Here we look at 9 films with (11-20) faces that contain fluorine. Their ionisation energy, electron affinity, band gap and mean nearest-neighbour distance were calculated in VASP with PBEsol, and the table below shows the results.

```
crystal          crystal structure                   film  ionisation energy (eV)  electron affinity (eV)  band gap (eV)  mean nearest-neighbour distance (Å)
CaLiAlF6(11-20)               P312                 10.0 Å                   8.517                    2.21          6.308                               1.8371
RbAsF6(11-20)                  R-3                  3.8 Å                   9.195                    3.62          5.576                               1.8983
KBrF6(11-20)                   R-3                 11.3 Å                   8.530                    4.84          3.689                               1.9992
Li2BrF(11-20)                    –  8 Å, F at the surface                   6.356                    1.48          4.872                               2.0015
LiAgF2(11-20)             P6_3/mmc                  7.3 Å                   6.173                    4.46          1.717                               2.0218
NaTlF2(11-20)                 R-3m                  7.0 Å                   5.387                    2.25          3.140                               2.2676
KNaF2(11-20)                  R-3m                  8.7 Å                   5.814                    0.99          4.828                               2.3419
BaCaF4(11-20)                 R-3m                  6.2 Å                   6.249                    0.88          5.373                               2.3599
BaSrI2F2(11-20)               R-3m                  4.3 Å                   5.760                    2.20          3.563                               2.8104
```

Of all the crystals here, BaSrI2F2(11-20) has the largest mean nearest-neighbour distance (2.8104 Å), while CaLiAlF6(11-20) has the smallest (1.8371 Å). On the whole, the ionisation energy falls as the mean nearest-neighbour distance rises: where the mean nearest-neighbour distance is larger, the ionisation energy is usually lower. You can see an exception in BaCaF4(11-20) and NaTlF2(11-20): BaCaF4(11-20) has the larger mean nearest-neighbour distance of the two, 2.3599 Å compared with 2.2676 Å, and still its ionisation energy (6.249 eV) is higher than that of NaTlF2(11-20) (5.387 eV). Compare KBrF6(11-20) and LiAgF2(11-20): their mean nearest-neighbour distance is almost the same (1.9992 Å and 2.0218 Å), but their ionisation energy clearly differs, 8.530 eV against 6.173 eV.